### Computed volume per atom, maximum zone-centre phonon frequency without LO shift and formation energy of crystals of space group P3m1

For 12 crystals of space group P3m1, the following table gives the volume per atom, maximum zone-centre phonon frequency without LO shift and formation energy. These values come from calculations with PBEsol, carried out in the unnamed plane-wave code. The mean atomic mass given in the table is not a result of the calculations but follows directly from the chemical formula.

```
crystal        volume per atom (Å³)  mean atomic mass (u)  max. phonon at Γ, no LO shift (cm⁻¹)  formation energy (eV/atom)
SiGe2PbO8                      22.4                  42.4                                1111.2                     -1.5076
NbVCO                           9.9                  43.0                                 705.0                     -1.2002
Zn2GeO3                        13.1                  41.9                                 496.8                     -1.1755
MgZn3S4                        20.0                  43.6                                 389.0                     -0.9650
YAlInN3                        11.7                  45.5                                 627.6                     -0.8381
TiTa3Al2C2                     14.0                  83.6                                 686.7                     -0.6507
Y3ScGa4In4N12                  11.8                  50.7                                 606.0                     -0.5552
YGa2InN4                       14.0                  49.9                                 660.0                     -0.5468
Ga6AsP5                        20.5                  54.0                                 381.5                     -0.3880
AlNiRu                         12.6                  62.2                                 372.9                     -0.1623
InAu2Pd                        17.5                 153.8                                 203.2                     -0.1084
Si7Pb5                         27.3                 102.7                                 445.9                      0.4204
```

The two ends of the table in formation energy are Si7Pb5, with 0.4204 eV/atom, and SiGe2PbO8, with -1.5076 eV/atom, the former having the highest formation energy and the latter the lowest formation energy. If we order the crystals by formation energy, we see that those with a higher formation energy mostly also have a higher mean atomic mass, though not in every case. YGa2InN4 and TiTa3Al2C2 run against this tendency. YGa2InN4 has the higher formation energy (-0.5468 eV/atom against -0.6507 eV/atom), while its mean atomic mass of 49.9 u is lower than the 83.6 u of TiTa3Al2C2. Grouping the table in two, the 3 crystals that contain oxygen reach a mean formation energy of -1.2944 eV/atom, and the other crystals one of -0.4216 eV/atom.